Band gap, mean nearest-neighbour distance and electron affinity of films that contain lead

This table gives band gap, mean nearest-neighbour distance and electron affinity for 8 films that contain lead. They were computed in VASP at the PBEsol level.

<table>
<tr><th>crystal</th><th>crystal structure</th><th>film</th><th>band gap (eV)</th><th>mean nearest-neighbour distance (Å)</th><th>electron affinity (eV)</th></tr>
<tr><td>SrPbF4(11-20)</td><td>R-3m</td><td>4.1 Å</td><td>5.17</td><td>2.3258</td><td>1.436</td></tr>
<tr><td>SnPbOF2(100)</td><td>Pmmn</td><td>8.0 Å</td><td>2.61</td><td>2.2305</td><td>3.296</td></tr>
<tr><td>Pb3C3S2O7(010)</td><td>–</td><td>8 Å, S at the surface</td><td>2.21</td><td>1.5813</td><td>3.422</td></tr>
<tr><td>Li2GePbS4(100)</td><td>I-42m</td><td>16.2 Å</td><td>1.91</td><td>2.3665</td><td>4.288</td></tr>
<tr><td>PbTe(001)</td><td>rock salt</td><td>16.1 Å</td><td>0.77</td><td>3.1138</td><td>3.820</td></tr>
<tr><td>Pb3TeSe2(110)</td><td>I4/mmm</td><td>12.5 Å</td><td>0.71</td><td>2.9446</td><td>3.736</td></tr>
<tr><td>Pb2TeSe(110)</td><td>P4mm</td><td>9.5 Å</td><td>0.45</td><td>2.9407</td><td>4.090</td></tr>
<tr><td>Ge2SnPb3Te6(110)</td><td>–</td><td>10 Å, Ge at the surface</td><td>0.37</td><td>3.0337</td><td>4.203</td></tr>
</table>

Across the table, the electron affinity tends to be smaller in crystals whose band gap is larger. The tendency does not hold for Li2GePbS4(100) and Pb3TeSe2(110). Although the band gap of Li2GePbS4(100), 1.91 eV, is larger than that of Pb3TeSe2(110), 0.71 eV, its electron affinity of 4.288 eV is larger than the 3.736 eV of Pb3TeSe2(110).

Of the crystals, 4 contain tellurium. Their mean band gap is 0.57 eV, compared with 2.98 eV for the remainder. The band gap is largest for SrPbF4(11-20) (5.17 eV) and smallest for Ge2SnPb3Te6(110) (0.37 eV).